Calculation of distance to the site's neighbours, substitution energy and change in volume per atom for sulfur-doped crystals that contain bromine

For 6 sulfur-doped crystals that contain bromine, the distance to the site's neighbours, substitution energy and change in volume per atom were calculated with PET-OMat-S+D3(BJ) using UPET, and the values are given below.

```
crystal     crystal structure                                                               defect  mean distance to neighbours (Å)  substitution energy (eV)  change in volume (%)
CsK3Br4                 Im-3m                                            S-doped, cell of 32 atoms                            3.425                     2.823                -0.501
MgBr2               CdI2 type  S-doped, −0.5% biaxial strain in the (0001) plane, cell of 27 atoms                            2.480                     2.345                -0.832
RbKIBr                 P4/mmm                                            S-doped, cell of 32 atoms                            3.167                     2.097                -2.137
SnPb2I4Br2               P3m1                                            S-doped, cell of 36 atoms                            2.765                     1.939                -1.687
Ti2BrN2Cl                Pmm2                                            S-doped, cell of 24 atoms                            2.343                     1.789                -0.770
MgCdI2Br2                Pmm2                                            S-doped, cell of 24 atoms                            2.452                     1.726                -2.949
```

The distance to the site's neighbours ranges from 2.343 Å for S-doped Ti2BrN2Cl to 3.425 Å for S-doped CsK3Br4. Crystals with a larger distance to the site's neighbours tend to have a higher substitution energy as well. Against the trend, a larger distance to the site's neighbours is found for S-doped RbKIBr than for S-doped MgBr2 (3.167 Å and 2.480 Å), whereas the substitution energy of S-doped RbKIBr is lower: 2.097 eV, compared with 2.345 eV. For S-doped MgBr2 and S-doped MgCdI2Br2, the distances to the site's neighbours of 2.480 Å and 2.452 Å are close, whereas the substitution energies, 2.345 eV and 1.726 eV, are not.

The energies listed are those of neutral defects, with the atoms added or removed taken from or given to the pure elements.